### Maximum shift of a host atom, defect formation energy and outward shift of the neighbours of point defects in crystals that contain phosphorus

In the following table, 9 point defects in crystals that contain phosphorus are compared by their maximum shift of a host atom, defect formation energy and outward shift of the neighbours. These values come from calculations with SevenNet-l3i5 in SevenNet.

| crystal | crystal structure | defect | max. shift of a host atom (Å) | defect formation energy (eV) | mean outward shift of neighbours (Å) |
|---|---|---|---|---|---|
| Ga4As3P | P-43m | Ga-on-P antisite, cell of 32 atoms | 0.05 | 1.57 | 0.052 |
| BPO4 | I-4 | P vacancy, cell of 29 atoms | 0.15 | 15.19 | -0.043 |
| Al2SbP | P-4m2 | Al-on-Sb antisite, cell of 32 atoms | 0.12 | 1.52 | -0.058 |
| ZnSnAsP | R3m | Zn-on-Sn antisite, cell of 28 atoms | 0.20 | 0.01 | -0.130 |
| In6SbP5 | Cm | In vacancy (site 6 of 6), cell of 35 atoms | 0.20 | 2.65 | -0.172 |
| AlGa2P3 | P3m1 | Ga vacancy (site 2 of 2), cell of 23 atoms | 0.21 | 3.31 | -0.204 |
| Al4AsP3 | Amm2 | P vacancy (site 1 of 2), cell of 31 atoms | 0.63 | 3.90 | -0.218 |
| Al3As2P | I-4m2 | Al vacancy (next to 4 As), cell of 29 atoms | 0.24 | 2.44 | -0.237 |
| ZnSnP2 | P-4m2 | Sn vacancy, cell of 31 atoms | 0.24 | 3.34 | -0.239 |

The P vacancy in Al4AsP3 has the largest maximum shift of a host atom in the table (0.63 Å), while the smallest maximum shift of a host atom belongs to the Ga-on-P antisite in Ga4As3P (0.05 Å). The outward shift of the neighbours and the maximum shift of a host atom tend to move in opposite directions, so a larger outward shift of the neighbours usually comes with a smaller maximum shift of a host atom. An exception is the P vacancy in Al4AsP3: its outward shift of the neighbours is larger than that of the Sn vacancy in ZnSnP2 (-0.218 Å against -0.239 Å), yet its maximum shift of a host atom is larger (0.63 Å against 0.24 Å). Here the defects carry no charge, and the energies assume that atoms are exchanged with the pure elements.